**A survey of point defects in crystals that contain oxygen by calculated outward shift of the neighbours and gap between filled and empty levels**

The table below collects the calculated outward shift of the neighbours and gap between filled and empty levels of 10 point defects in crystals that contain oxygen, obtained with PBEsol in GPAW 26.7.0.

```
crystal     crystal structure                                             defect  mean outward shift of neighbours (Å)  gap between filled and empty levels (eV)
Ge3SnO8                  Cmmm         Ge vacancy (site 1 of 2), cell of 23 atoms                                 0.095                                       0.0
HfTi3O8                  Cmmm         Ti vacancy (site 1 of 2), cell of 23 atoms                                 0.186                                       0.0
Sr2HfTiO6                I4/m                       Hf vacancy, cell of 39 atoms                                 0.054                                       0.0
La2O3                   P-3m1          O vacancy (6-fold site), cell of 29 atoms                                 0.070                                       0.4
Ti3GeO8                    Cm          O vacancy (site 4 of 8), cell of 35 atoms                                 0.058                                       1.4
Zr2SiGeO8                 I-4  Ge-on-Zr antisite (site 2 of 2), cell of 24 atoms                                −0.049                                       1.7
AlHO2                       –   O vacancy (4-fold site), sheet, cell of 31 atoms                                −0.033                                       2.1
TaNb2VO10                 P-4                Ta-on-Nb antisite, cell of 28 atoms                                 0.007                                       2.1
Al2O3                     R3m          O vacancy (site 3 of 3), cell of 34 atoms                                −0.118                                       3.1
BaSrZrGeO6              F-43m                Sr-on-Ba antisite, cell of 40 atoms                                −0.031                                       4.1
```

Crystals with a larger outward shift of the neighbours mostly have a smaller gap between filled and empty levels. An exception appears with the O vacancy in La2O3 and the Hf vacancy in Sr2HfTiO6. Although the O vacancy in La2O3 has the larger outward shift of the neighbours (0.070 Å against 0.054 Å), its gap between filled and empty levels of 0.4 eV is larger than the 0.0 eV of the Hf vacancy in Sr2HfTiO6.

Of the crystals listed, the Ti vacancy in HfTi3O8 has the largest outward shift of the neighbours, 0.186 Å, and the O vacancy in Al2O3 the smallest, −0.118 Å. Averaged over the 3 crystals that contain titanium, the outward shift of the neighbours comes to 0.099 Å, while the others average −0.008 Å.